### Lattice parameter c, volume per atom and density for a set of crystals of space group P4/mbm that contain silicon

For 6 crystals of space group P4/mbm that contain silicon, we calculated lattice parameter c, volume per atom and density with SevenNet-0, using SevenNet. The results are given in the following table. Note on the table: the mean atomic mass follows from the formula and is not an output of the calculations.

```
crystal	c (Å)	volume per atom (Å³)	density (g/cm³)	mean atomic mass (u)
Hf3Si2	3.68	18.2	10.8	118
La3Si2	4.48	28.0	5.6	95
Ti2WSi2	3.44	15.0	7.4	67
Ti2TaSi2	3.44	15.4	7.2	67
Ti2VSi2	3.47	14.6	4.6	41
Sc2AlSi2	4.04	17.4	3.3	35
```

The volume per atom ranges from 14.6 Å³ for Ti2VSi2 to 28.0 Å³ for La3Si2. The lattice parameter c and the volume per atom tend to rise together: a larger lattice parameter c usually comes with a larger volume per atom.

An exception is found in Ti2VSi2 and Ti2TaSi2. The lattice parameter c is 3.47 Å for Ti2VSi2 and 3.44 Å for Ti2TaSi2, so Ti2VSi2 has the larger lattice parameter c, while its volume per atom, 14.6 Å³, is smaller than that of Ti2TaSi2, 15.4 Å³. Crystals that contain titanium, of which there are 3, show a mean volume per atom of 15.0 Å³, while the other crystals average 21.2 Å³.